# Computed formation energy and maximum atomic spin moment for a set of crystals of space group C2

What follows is a table of formation energy and maximum atomic spin moment for 7 crystals of space group C2, computed with VASP at the PBE+U level. Unlike the other columns, the mean atomic mass is not calculated in these runs. It is derived from the formula alone.

| crystal | formation energy (eV/atom) | mean atomic mass (u) | max. spin moment of an atom (μB) |
|---|---|---|---|
| Ca4Mn9O17 | -2.380 | 31 | 4.5 |
| BaFeNiF7 | -3.054 | 38 | 4.4 |
| Fe11CuO16 | -1.598 | 33 | 4.3 |
| Cr2Cd3Si4O14 | -2.393 | 34 | 2.9 |
| Cr2OF5 | -2.730 | 27 | 2.8 |
| Li5Cr2Ni5O12 | -1.767 | 26 | 2.2 |
| Na2Li4V2O7 | -2.211 | 19 | 1.0 |

The maximum atomic spin moment ranges from 1.0 μB for Na2Li4V2O7 up to 4.5 μB for Ca4Mn9O17. In general, the maximum atomic spin moment follows the mean atomic mass: where the mean atomic mass is higher, the maximum atomic spin moment is usually larger too. An example that runs the other way is Cr2Cd3Si4O14, whose mean atomic mass of 34 u is higher than the 31 u of Ca4Mn9O17, while its maximum atomic spin moment, 2.9 μB, is smaller than the 4.5 μB found for Ca4Mn9O17.